Crystals of space group P4/mmm that contain iridium: basal-plane Drude plasma energy, Fermi velocity and Poisson's ratio

The following table holds calculated basal-plane Drude plasma energy, Fermi velocity and Poisson's ratio for 7 crystals of space group P4/mmm that contain iridium. VASP was used with PBEsol for all of them.

| crystal | basal-plane Drude plasma energy (eV) | mean Fermi velocity (×10⁵ m/s) | Poisson's ratio |
|---|---|---|---|
| NbAl2Ir | 6.070 | 4.763 | 0.327 |
| In2Ir | 4.893 | 8.121 | 0.317 |
| AlIrMo2 | 4.335 | 2.766 | 0.305 |
| NbIrRu2 | 7.285 | 4.838 | 0.275 |
| TaAlIr2 | 6.639 | 7.100 | 0.278 |
| AlIr2W | 5.739 | 7.939 | 0.255 |
| NbIr | 7.981 | 6.231 | 0.317 |

The highest Poisson's ratio in the table belongs to NbAl2Ir, at 0.327. The lowest belongs to AlIr2W, at 0.255. The Poisson's ratio does not tell us much about the Fermi velocity here.